Screening results: maximum shift of a host atom and density of states near the Fermi level for germanium vacancies in crystals that contain tin

Here are 12 germanium vacancies in crystals that contain tin with their maximum shift of a host atom and density of states near the Fermi level. Every value was computed with PBE, and the runs were done in GPAW.

```
crystal    crystal structure                                                defect  max. shift of a host atom (Å)  DOS within 0.4 eV of the Fermi level (states/eV per atom)
Ge2SnPb2C               P3m1           Ge vacancy (next to 4 Pb), cell of 23 atoms                           0.46                                                       0.39
Ge4SnC                  P3m1           Ge vacancy (next to 4 Ge), cell of 23 atoms                           1.92                                                       0.32
Ge2Sn                  P-3m1  Ge vacancy (next to 3 Ge and 1 Sn), cell of 23 atoms                           2.03                                                       0.31
Ge3Sn                  P-4m2           Ge vacancy (next to 4 Ge), cell of 31 atoms                           0.43                                                       0.29
Ge7Sn                  P-43m           Ge vacancy (next to 4 Ge), cell of 31 atoms                           0.44                                                       0.24
Si2Ge3Sn                P3m1           Ge vacancy (next to 4 Si), cell of 23 atoms                           2.07                                                       0.23
SiGe2Sn                  R3m  Ge vacancy (next to 1 Si and 3 Sn), cell of 27 atoms                           0.51                                                       0.23
Si2GeSn                  R3m                          Ge vacancy, cell of 27 atoms                           0.50                                                       0.22
Si3Ge4Sn                P3m1            Ge vacancy (site 4 of 4), cell of 31 atoms                           0.64                                                       0.20
Si4Ge4SnC                 Cm            Ge vacancy (site 1 of 4), cell of 29 atoms                           0.64                                                       0.12
Si3Ge3SnC                R3m            Ge vacancy (site 3 of 3), cell of 31 atoms                           0.46                                                       0.10
Si2Ge5Sn                P3m1            Ge vacancy (site 2 of 5), cell of 31 atoms                           0.81                                                       0.07
```

The highest density of states near the Fermi level belongs to the Ge vacancy in Ge2SnPb2C and the lowest density of states near the Fermi level to the Ge vacancy in Si2Ge5Sn, with 0.39 states/eV per atom and 0.07 states/eV per atom respectively. Sorting by density of states near the Fermi level leaves the maximum shift of a host atom without a clear pattern. Averaged over the 7 crystals that contain silicon, the density of states near the Fermi level is 0.17 states/eV per atom. For the others it is 0.31 states/eV per atom.